The table below gives density of states near the Fermi level and change in volume per atom for 18 point defects in crystals that contain niobium, all calculated with PBE using Quantum ESPRESSO.

```
crystal     crystal structure                      defect  DOS within 0.4 eV of the Fermi level (states/eV per atom)  change in volume (%)
NbO                     Pm-3m                    16.7% Sb                                                      0.381                   8.6
NbW2Mo2                  I4mm                      25% Pb                                                      0.756                   4.9
Zr3Ti4NbN8                 Pm                     6.25% S                                                      0.393                   3.5
NbAlMoC                 P-6m2                      25% Cd                                                      0.542                   2.6
HfTa2NbC4                Cmmm                    12.5% Zr                                                      0.306                   0.9
Nb3S2O2                    Pm                     12.5% P                                                      0.414                   0.9
Nb2WMo                   P2/m                    12.5% Sc                                                      0.839                   0.8
Ti2NbN3                 P-3m1   C-doped, cell of 24 atoms                                                      0.422                   0.5
Hf3NbN4                 Pm-3m                    16.7% Zr                                                      0.389                   0.5
ZrNb2C3                 P-3m1                     16.7% O                                                      0.345                   0.4
HfTiNbC3                 P3m1                      25% Zr                                                      0.265                   0.3
Sr3Ti2NbO9             P4/mmm  La-doped, cell of 30 atoms                                                      0.224                   0.1
TiNbSiGe                 Pmmm                    12.5% Ta                                                      0.516                   0.0
Nb3AlC2              P6_3/mmc                      25% Ga                                                      0.310                  -0.1
Nb3Ga                   Pm-3n                    12.5% Al                                                      1.281                  -0.1
NbCr2             cubic Laves  Ti-doped, cell of 24 atoms                                                      0.958                  -0.5
NbSi2C3                    R3   N-doped, cell of 24 atoms                                                      0.297                  -0.9
Nb                        bcc                     12.5% V                                                      1.431                  -2.9
```

Density of states near the Fermi level ranges from 0.224 states/eV per atom for La-doped Sr3Ti2NbO9 up to 1.431 states/eV per atom for Nb with 12.5% V. Density of states near the Fermi level does not follow change in volume per atom in any obvious way in these data. Mean density of states near the Fermi level: 0.344 states/eV per atom for the 6 crystals that contain carbon, 0.667 states/eV per atom for all others.